All entries are calculated values: the elastic constant C11 and elastic constant C12 of 15 crystals of space group R3 that contain oxygen, computed with SevenNet-0 using SevenNet.

```
crystal     C11 (GPa)  C12 (GPa)
AlFeBi2O6         171      55.79
ScFeBiSbO6        134      59.45
ScAlInBiO6        229      96.69
FeRuBi2O6         143      97.43
La2TiBiO6         150     106.08
Sc2SnPbO6         226     114.66
LaScIn2O6         229     120.69
Ti2FeNiO6         214     122.79
MgZnSn2O6         255     124.86
ZnCdSn2O6         239     129.47
LaLu2AlO6         256     130.84
AlGaO3            374     150.19
YScAl2O6          350     155.11
HfZn2GeO6         334     159.28
Sc2AlRuO6         281     165.13
```

The highest elastic constant C12 in the table belongs to Sc2AlRuO6 (165.13 GPa), the lowest elastic constant C12 to AlFeBi2O6 (55.79 GPa). A higher elastic constant C11 is, for most entries, accompanied by a higher elastic constant C12. AlGaO3 and Sc2AlRuO6 run counter to this tendency. With 374 GPa, AlGaO3 has a higher elastic constant C11 than Sc2AlRuO6 with 281 GPa, but a lower elastic constant C12: 150.19 GPa compared with 165.13 GPa. The mean elastic constant C12 is 83.09 GPa for the 5 crystals that contain bismuth and 137.30 GPa for all other crystals in the table.

Not all of these crystals are necessarily makeable, and calculations of this kind do not decide the matter. Some exist only on paper.